The following table contains calculated values of band gaps for 10 crystals of three elements. The calculations were carried out in VASP with PBEsol. The structures were not relaxed in these calculations. They had already been relaxed with LDA. Unlike the other values, the mean atomic mass is not a calculated result. It is taken from the formula.

| crystal | mean atomic mass (u) | band gap (eV) |
|---|---|---|
| Si3GeO8 (C2) | 23.74 | 4.938 |
| LiNbO3 (R-3) | 29.57 | 3.890 |
| ScInO3 (R-3) | 41.55 | 3.409 |
| Y2Hf2O7 (Fd-3m) | 58.80 | 3.069 |
| BiSeI (Pnma) | 138.28 | 1.410 |
| WMoSi4 (C2/m) | 65.36 | 0.000 |
| YInAu4 (F-43m) | 165.27 | 0.000 |
| V2CuSe4 (spinel) | 68.76 | 0.000 |
| Ti3Co7Mo3 (R3m) | 64.92 | 0.000 |
| Ti2FeS4 (C2/m) | 39.97 | 0.000 |

The table can be split into the 4 crystals that contain oxygen and the rest. The mean band gap is 3.826 eV for the first group and 0.235 eV for the second. In general, the mean atomic mass tends to be lower where the band gap is larger. This is a tendency, not a strict rule. The trend does not hold everywhere. Compared with Ti3Co7Mo3, BiSeI has a larger band gap (1.410 eV against 0.000 eV), but its mean atomic mass is higher (138.28 u against 64.92 u).